Worked example: band gaps of crystals that contain indium

Here we look at 13 crystals that contain indium. Their band gaps were calculated with HSE06, using VASP, and are collected in the table. Before these calculations, the structures were relaxed with a different method, PBEsol. No calculation is needed for the mean atomic mass, which is determined by the formula alone.

| crystal | band gap (eV) | mean atomic mass (u) |
|---|---|---|
| ScAl2InO6 (Imm2) | 4.12 | 30.97 |
| In2SiGeO7 (Cm) | 4.29 | 40.21 |
| Al2GaInS6 (Pm) | 2.57 | 43.09 |
| YSc2InN4 (Pmm2) | 1.80 | 43.71 |
| YAlInN3 (P3m1) | 2.71 | 45.45 |
| InCu7O4 (C2/m) | 1.08 | 51.97 |
| YInN2 (Pm) | 2.05 | 57.94 |
| Al2In4Sb3N3 (P3m1) | 0.00 | 76.71 |
| Ga3InSbAs2P (Pmm2) | 1.05 | 78.32 |
| In3As2N (Imm2) | 0.00 | 84.72 |
| AlIn2SbAs4 (P3m1) | 0.00 | 84.76 |
| GaIn4Sb5 (I-4) | 0.50 | 113.78 |
| In2BiSb (P2_1/m) | 0.00 | 140.09 |

On the whole, the band gap decreases as the mean atomic mass increases. Not every pair follows this. Although GaIn4Sb5 has a higher mean atomic mass than Al2In4Sb3N3 (113.78 u against 76.71 u), its band gap is larger (0.50 eV against 0.00 eV).